### Density and lattice parameter a in a set of crystals of space group Fm-3m that contain oxygen

For this part of the report we calculated the density and lattice parameter a of 10 crystals of space group Fm-3m that contain oxygen using PBE in SIESTA, and the results are collected in the table. Only the mean atomic mass is not a calculated result here. It follows from the formula alone.

| crystal | mean atomic mass (u) | density (g/cm³) | a (Å) |
|---|---|---|---|
| CsLiTa2O6 | 60 | 7.45 | 8.1078 |
| ScTaSn2O6 | 56 | 6.83 | 8.1641 |
| Ba2LaTaO6 | 69 | 6.82 | 8.7596 |
| Ba2ZrSnO6 | 58 | 6.44 | 8.4302 |
| Ba2TiSnO6 | 54 | 6.40 | 8.2319 |
| Sr2MgReO6 | 48 | 6.34 | 7.9634 |
| Ba2ZrTiO6 | 51 | 6.04 | 8.2449 |
| BaTi2SnO6 | 45 | 5.87 | 7.9712 |
| SrTi2SnO6 | 40 | 5.40 | 7.8825 |
| CaTi2SnO6 | 35 | 4.85 | 7.8312 |

Of all the crystals in the table, Ba2LaTaO6 has the largest lattice parameter a (8.7596 Å) and CaTi2SnO6 the smallest (7.8312 Å). In general, the mean atomic mass and the lattice parameter a go up together, although not in every case. This does not hold for CsLiTa2O6 and Ba2ZrTiO6, though: the mean atomic mass of CsLiTa2O6 is higher (60 u compared with 51 u), yet its lattice parameter a is smaller than that of Ba2ZrTiO6 (8.1078 Å compared with 8.2449 Å). The lattice parameter a rises steadily along CaTi2SnO6 7.8312 Å, SrTi2SnO6 7.8825 Å, BaTi2SnO6 7.9712 Å, where one element moves down its group of the periodic table. We split the table into the 5 crystals that contain barium and the others. The mean lattice parameter a is 8.3276 Å for the first group and 7.9898 Å for the second.